## Formation energy, minimum optical phonon frequency and elastic constant C13 across a set of crystals of three elements

In VASP 6.6.1, with PBE, the formation energy, minimum optical phonon frequency and elastic constant C13 were calculated for 16 crystals of three elements, and the table reports the results.

```
crystal,formation energy (eV/atom),min. optical phonon at Γ (cm⁻¹),C13 (GPa)
Cs3HBr2 (P-6m2),-1.2558,16.1,5
LiAgCl2 (P3m1),-1.1590,42.6,21
Hg4Te3Se (P3m1),-0.1573,17.0,22
Zn5Te3Se2 (R3m),-0.5358,29.4,27
Al2BiAs (P-4m2),-0.1527,64.3,36
CdPbSe2 (R-3m),-0.5203,51.1,40
YGaP2 (P3m1),-0.6124,45.1,44
TiWO4 (I-4m2),-2.3793,123.6,45
CuAgCl2 (P4/mmm),-0.2890,-103.0,45
ZnSiN2 (P3m1),-0.4528,164.1,77
TiCrN2 (P4/mmm),-1.0938,156.3,104
Pd8PI (P-4),-0.1695,53.4,104
AlCoCu (I4mm),-0.2087,196.5,135
ZnFeCo2 (P4/mmm),-0.0439,179.9,144
PdPtSi (P-62m),-0.7118,48.3,165
TaCoRu2 (P4/mmm),-0.1942,119.1,222
```

At 196.5 cm⁻¹, the minimum optical phonon frequency of AlCoCu is the highest in the set. That of CuAgCl2, −103.0 cm⁻¹, is the lowest. In general, a higher elastic constant C13 goes with a higher minimum optical phonon frequency in this table. Compare PdPtSi and TiWO4. Although the elastic constant C13 of PdPtSi is higher (165 GPa against 45 GPa), its minimum optical phonon frequency (48.3 cm⁻¹) is lower than the 123.6 cm⁻¹ of TiWO4. Averaged over the 3 crystals that contain cobalt, the minimum optical phonon frequency comes to 165.2 cm⁻¹. For the others the mean is 54.5 cm⁻¹. In the table below, a negative frequency denotes an imaginary phonon frequency. Such a value means that the structure is not stable in this form.